# Change in volume per atom and density of states near the Fermi level, calculated for point defects in crystals that contain titanium

For each of 7 point defects in crystals that contain titanium, the table gives the change in volume per atom and density of states near the Fermi level as calculated with r2SCAN in the unnamed code.

```
crystal	crystal structure	defect	change in volume (%)	DOS within 0.4 eV of the Fermi level (states/eV per atom)
Li4TiNb3	R-3m	Cu-doped, −1% biaxial strain in the (111) plane, cell of 32 atoms	-0.29	0.6
TiS	NiAs type	6.25% Se	1.01	0.6
TiW7	Cmmm	14.3% Ta	1.42	0.6
TiPd3	P6_3/mmc	Co-doped, cell of 48 atoms	-0.63	0.3
TiN	rock salt	Li-doped, cell of 32 atoms	-0.74	0.4
TiV3Al2C2	P3m1	Ge-doped, cell of 32 atoms	-0.28	0.5
Ti2O3	R-3c	4.17% F	0.67	0.6
```

As a tendency, a larger change in volume per atom goes with a higher density of states near the Fermi level. Co-doped TiPd3 and Li-doped TiN run against this: Co-doped TiPd3 has the larger change in volume per atom (-0.63 % against -0.74 %), yet its density of states near the Fermi level is lower, 0.3 states/eV per atom against 0.4 states/eV per atom. Of all the entries, TiW7 with 14.3% Ta has the largest change in volume per atom, at 1.42 %. The smallest change in volume per atom, -0.74 %, is found for Li-doped TiN.